Calculated values of Debye temperature, lattice parameter a, longitudinal speed of sound and estimated Vickers hardness for 12 crystals of space group Cm that contain arsenic follow. Method: SevenNet-l3i5+D3(BJ). Program: SevenNet 0.13.0.

| crystal | elastic Debye temperature (K) | a (Å) | longitudinal speed of sound (km/s) | estimated Vickers hardness (GPa) |
|---|---|---|---|---|
| GaIn5Sb5As | 162 | 19.78 | 3.30 | 2.0 |
| AlGa4As4P | 300 | 13.20 | 4.81 | 4.6 |
| Al2GaInSbAs3 | 258 | 13.91 | 4.45 | 3.7 |
| Al4SbAs3 | 301 | 13.67 | 5.03 | 4.0 |
| GaIn5Sb3As3 | 182 | 19.43 | 3.52 | 2.4 |
| AlIn4As4P | 249 | 14.01 | 4.24 | 3.8 |
| Al3InSbAs3 | 268 | 13.90 | 4.66 | 3.7 |
| GaIn5As6 | 222 | 18.65 | 3.95 | 3.4 |
| Al3In5As4P4 | 294 | 17.96 | 4.75 | 4.5 |
| AlGa2InSbAs3 | 246 | 13.89 | 4.22 | 3.6 |
| Al3Ga5As4P4 | 346 | 17.08 | 5.43 | 5.2 |
| GaIn5SbAs5 | 207 | 18.91 | 3.77 | 3.0 |

GaIn5Sb5As has the largest lattice parameter a in the table (19.78 Å), and AlGa4As4P has the smallest lattice parameter a (13.20 Å). Where the lattice parameter a is larger, the Debye temperature is usually lower. Al3In5As4P4 has a larger lattice parameter a than AlGa2InSbAs3 (17.96 Å against 13.89 Å). Its Debye temperature is nevertheless higher: 294 K against 246 K. Mean lattice parameter a: 14.70 Å for the 8 crystals that contain aluminium, 19.19 Å for the rest.